This memo covers 12 crystals that contain carbon. For each one the table gives the elastic constant C44, bulk modulus and transverse speed of sound, calculated with MACE-MPA-0 in MACE 0.3.16.

| crystal | C44 (GPa) | bulk modulus (GPa) | transverse speed of sound (km/s) |
|---|---|---|---|
| GePb4C3 (P-43m) | 37 | 65.71 | 1.712 |
| Zr2RuC (P6_3/mmc) | 37 | 147.65 | 2.706 |
| Hf2RuC (P6_3/mmc) | 52 | 164.61 | 2.395 |
| GaFe3C (Pm-3m) | 89 | 222.28 | 3.709 |
| TiMoCN (R3m) | 98 | 252.91 | 3.791 |
| Zr2HfCN2 (I4mm) | 146 | 261.31 | 4.265 |
| Zr2HfCN2 (I4/mmm) | 145 | 265.56 | 4.297 |
| Ta2VMoC2 (P3m1) | 85 | 282.77 | 3.196 |
| Hf2NbCN2 (I4mm) | 111 | 283.53 | 3.497 |
| TaC (WC type) | 40 | 301.24 | 2.536 |
| TiNbWC3 (P3m1) | 206 | 323.92 | 4.242 |
| TaVC2 (P-3m1) | 170 | 324.39 | 4.058 |

I see a tendency for the bulk modulus to follow the elastic constant C44: where the elastic constant C44 is higher, the bulk modulus is mostly higher too. An example against the trend: TiMoCN has a higher elastic constant C44 than TaC, 98 GPa compared with 40 GPa, and still a lower bulk modulus, 252.91 GPa compared with 301.24 GPa. Taking only the 3 crystals that contain tantalum, I get a mean bulk modulus of 302.80 GPa, compared with 220.83 GPa for all other entries.